# Table of mean nearest-neighbour distance and formation energy for crystals of space group P4/mmm

The mean nearest-neighbour distance and formation energy were calculated for 9 crystals of space group P4/mmm. The method is PBE. The program is VASP. Note on the mean atomic mass: it is taken from the formula. It was not calculated.

| crystal | mean nearest-neighbour distance (Å) | formation energy (eV/atom) | mean atomic mass (u) |
|---|---|---|---|
| InTlBi2 | 3.470 | 0.0203 | 184 |
| RbCd4As3 | 2.901 | −0.2377 | 95 |
| TiGa | 2.814 | −0.4658 | 59 |
| Zn2AlCu3 | 2.569 | −0.1350 | 58 |
| Al2GaNi4Ge | 2.511 | −0.4477 | 54 |
| YCd4AsO4 | 2.347 | −1.2491 | 68 |
| LuY2ClO4 | 2.344 | −3.2681 | 57 |
| Ce3SnO8 | 2.324 | −2.8929 | 56 |
| PrTiSO2 | 2.233 | −2.5425 | 51 |

The mean nearest-neighbour distance ranges from 2.233 Å for PrTiSO2 to 3.470 Å for InTlBi2. The formation energy and the mean nearest-neighbour distance tend to rise together. A higher formation energy mostly goes with a larger mean nearest-neighbour distance. PrTiSO2 is an exception. Its formation energy is higher than that of LuY2ClO4 (−2.5425 eV/atom against −3.2681 eV/atom). But its mean nearest-neighbour distance is smaller: 2.233 Å against 2.344 Å.